We calculated the effective electron mass and maximum zone-centre phonon frequency without LO shift of 8 crystals of three elements with WC as implemented in SIESTA 5.4.2, and the table that follows reports the values obtained. The mean atomic mass in the table is not a result of the calculations but follows directly from the chemical formula.

```
crystal         structure  electron mass (mₑ)  max. phonon at Γ, no LO shift (cm⁻¹)  mean atomic mass (u)
CuAuI2               P3m1               0.090                                   148                128.58
Li4AsH             I4_1/a               0.305                                   956                 17.28
TaFeSb       half-Heusler               0.336                                   278                119.52
MgSiO3                R32               0.369                                   818                 20.08
NaAgCl2               R3m               0.389                                   219                 50.44
CsSrF3   cubic perovskite               0.449                                   369                 55.50
LaAlO3   cubic perovskite               0.526                                   690                 42.78
CsCu2F3              Cmcm               1.246                                   468                 52.83
```

The maximum zone-centre phonon frequency without LO shift of Li4AsH, 956 cm⁻¹, is the highest in the set, whereas that of CuAuI2, 148 cm⁻¹, is the lowest. The mean atomic mass and the maximum zone-centre phonon frequency without LO shift broadly move in opposite directions, so that crystals whose mean atomic mass is higher usually have a lower maximum zone-centre phonon frequency without LO shift. An exception to the trend appears when CsSrF3 is compared with NaAgCl2. The mean atomic mass of CsSrF3, 55.50 u, is higher than that of NaAgCl2, 50.44 u, and still its maximum zone-centre phonon frequency without LO shift is higher, 369 cm⁻¹ against 219 cm⁻¹.